# Memo on transverse speed of sound, Young's modulus and bulk modulus of crystals of space group P6_3/mmc that contain platinum

For 6 crystals of space group P6_3/mmc that contain platinum I calculated the transverse speed of sound, Young's modulus and bulk modulus with PBEsol in VASP 6.6.1. The results are in the table that follows. The mean atomic mass in the table is not a calculated result. It follows directly from the chemical formula.

<table>
<tr><th>crystal</th><th>transverse speed of sound (km/s)</th><th>mean atomic mass (u)</th><th>Young's modulus (GPa)</th><th>bulk modulus (GPa)</th></tr>
<tr><td>Cs2Pt</td><td>0.988</td><td>153.6</td><td>19</td><td>18.4</td></tr>
<tr><td>Na2Pt</td><td>1.277</td><td>80.4</td><td>29</td><td>33.6</td></tr>
<tr><td>Ag3Pt</td><td>1.842</td><td>129.7</td><td>124</td><td>152.3</td></tr>
<tr><td>Nb2Al3Pt</td><td>3.625</td><td>77.0</td><td>272</td><td>179.4</td></tr>
<tr><td>NbPt3</td><td>2.441</td><td>169.5</td><td>290</td><td>284.4</td></tr>
<tr><td>Pt</td><td>1.740</td><td>195.1</td><td>182</td><td>288.0</td></tr>
</table>

In general, a higher transverse speed of sound goes with a higher Young's modulus in this set, with some exceptions. Not every crystal fits. Compared with Pt, Ag3Pt has a higher transverse speed of sound (1.842 km/s versus 1.740 km/s) but a lower Young's modulus (124 GPa versus 182 GPa). I find the highest Young's modulus for NbPt3, 290 GPa, and the lowest Young's modulus for Cs2Pt, 19 GPa.